# Calculated band gap and effective hole mass for crystals of space group C2

This report covers 10 crystals of space group C2. Their band gap and effective hole mass were obtained from PBE calculations carried out with SIESTA. The crystal structures were relaxed beforehand with PBEsol, a different method from the one used for these values. The mean atomic mass is included for reference and is simply worked out from the formula of each crystal.

| crystal | mean atomic mass (u) | band gap (eV) | hole mass (mₑ) |
|---|---|---|---|
| Si5Ge6Pb | 65.3 | 0.4 | 0.103 |
| Al2In2SbAs3 | 78.8 | 0.7 | 0.115 |
| Al2Ga2SbAs3 | 67.5 | 0.9 | 0.152 |
| Al5Ga2As7 | 57.1 | 1.6 | 0.201 |
| ScInSi2O7 | 29.8 | 3.7 | 2.463 |
| Sc4N3F3 | 27.9 | 1.9 | 2.470 |
| Si2SnO6 | 30.1 | 3.4 | 3.024 |
| LuScSi2O7 | 35.3 | 4.7 | 3.123 |
| LiScAs2O7 | 28.5 | 3.6 | 3.443 |
| HfSiGeSnO8 | 43.8 | 3.4 | 5.186 |

Among these crystals, Si5Ge6Pb has the smallest effective hole mass, 0.103 mₑ, while HfSiGeSnO8 has the largest effective hole mass, 5.186 mₑ. Most crystals with a larger effective hole mass also show a larger band gap, but this holds as a tendency rather than a rule. Compare HfSiGeSnO8 with ScInSi2O7. Although HfSiGeSnO8 has a larger effective hole mass (5.186 mₑ versus 2.463 mₑ), its band gap is smaller (3.4 eV versus 3.7 eV). With nearly equal effective hole mass (2.463 mₑ and 2.470 mₑ), ScInSi2O7 and Sc4N3F3 still end up with quite different values of the band gap, 3.7 eV and 1.9 eV.

Band gaps calculated with PBE are usually smaller than measured ones.